Sheets that contain chlorine: net spin moment per atom, mean nearest-neighbour distance and band gap

The table covers 10 sheets that contain chlorine. For each one it lists the net spin moment per atom, mean nearest-neighbour distance and band gap, as calculated in Quantum ESPRESSO with PBEsol.

| crystal | net moment per atom (μB) | mean nearest-neighbour distance (Å) | band gap (eV) |
|---|---|---|---|
| MnCl2 | 1.667 | 2.51 | 1.6 |
| NiICl | 0.650 | 2.50 | 0.0 |
| FeCl2 | 1.333 | 2.42 | 0.0 |
| CoCl2 | 1.000 | 2.38 | 0.0 |
| NiCl2 | 0.667 | 2.36 | 0.9 |
| VCl3 | 0.500 | 2.35 | 0.0 |
| VFeCl6 | 0.375 | 2.33 | 0.0 |
| VCrCl6 | 0.625 | 2.33 | 0.0 |
| FeRuCl6 | 0.493 | 2.33 | 0.0 |
| CoRuCl6 | 0.125 | 2.24 | 0.0 |

If we sort the table by mean nearest-neighbour distance, MnCl2 comes out on top with 2.51 Å and CoRuCl6 at the bottom with 2.24 Å. In most cases, going to a crystal with a larger mean nearest-neighbour distance also brings a larger net spin moment per atom. The tendency does not hold everywhere. Take NiICl and CoCl2: NiICl has the larger mean nearest-neighbour distance, 2.50 Å against 2.38 Å, but its net spin moment per atom of 0.650 μB is smaller than the 1.000 μB of CoCl2. The mean nearest-neighbour distance hardly differs between MnCl2 (2.51 Å) and NiICl (2.50 Å). The net spin moment per atom, on the other hand, does: 1.667 μB against 0.650 μB.